The minimum optical phonon frequency, maximum zone-centre phonon frequency without LO shift, formation energy and mean nearest-neighbour distance of crystals of two elements

In the following table you will find 8 crystals of two elements together with their minimum optical phonon frequency, maximum zone-centre phonon frequency without LO shift, formation energy and mean nearest-neighbour distance. All of these numbers were calculated with r2SCAN in the unnamed code.

```
crystal   structure  min. optical phonon at Γ (cm⁻¹)  max. phonon at Γ, no LO shift (cm⁻¹)  formation energy (eV/atom)  mean nearest-neighbour distance (Å)
Ge11Sn3         R3m                             32.0                                 281.0                        0.05                                 2.51
InSb           Pa-3                             36.8                                 168.5                       -0.15                                 2.82
ThCu2        P6/mmm                            119.3                                 191.2                       -0.19                                 2.70
ZrSi2        I4/mmm                            169.4                                 289.3                       -0.35                                 2.66
Al3Rh2        P-3m1                            170.1                                 347.4                       -0.89                                 2.50
ReO3         P6_322                            202.6                                 916.3                       -1.68                                 1.89
Al3Mo    Cu3Au type                            215.0                                 355.0                       -0.16                                 2.77
SiC        wurtzite                            270.8                                 846.5                       -0.35                                 1.88
```

Of all the crystals here, SiC has the highest minimum optical phonon frequency (270.8 cm⁻¹), while Ge11Sn3 has the lowest (32.0 cm⁻¹). Crystals with a higher maximum zone-centre phonon frequency without LO shift mostly have a higher minimum optical phonon frequency as well. Compare Ge11Sn3 with InSb. Although Ge11Sn3 has the higher maximum zone-centre phonon frequency without LO shift, 281.0 cm⁻¹ against 168.5 cm⁻¹, its minimum optical phonon frequency of 32.0 cm⁻¹ is lower than that of InSb, 36.8 cm⁻¹.